This table covers 8 point defects in crystals that contain indium. Their substitution energy, change in volume per atom and distance to the site's neighbours were obtained from calculations with SevenNet-0 in SevenNet 0.13.0.

```
crystal	crystal structure	defect	substitution energy (eV)	change in volume (%)	mean distance to neighbours (Å)
In2O3	Ia-3	Ce-doped, cell of 40 atoms	-4.439	1.8	2.2866
K2NaInP2	C2/c	Mg-doped, cell of 24 atoms	-0.573	-1.3	2.6762
AlIn	R-3m	Zn-doped, cell of 32 atoms	-0.186	-1.3	3.0183
GaIn2As3	P3m1	Pb-doped, cell of 36 atoms	0.696	2.3	2.8514
InAs	zinc blende	Si-doped, cell of 32 atoms	0.882	-0.2	2.5987
Ga3In3As4P2	Pm	Si-doped, cell of 24 atoms	1.106	1.1	2.5293
AlInP2	R3m	Pb-doped, cell of 28 atoms	1.180	1.7	2.6629
Al3InO6	R3	Pb-doped, cell of 40 atoms	2.509	1.0	2.2841
```

The table shows no clear relation between the distance to the site's neighbours and the change in volume per atom. The distance to the site's neighbours hardly distinguishes Mg-doped K2NaInP2 from Pb-doped AlInP2, at 2.6762 Å and 2.6629 Å, whereas the change in volume per atom differs clearly: −1.3 % against 1.7 %.

Defect energies are stated for neutral defects, with atoms exchanged against the pure elements.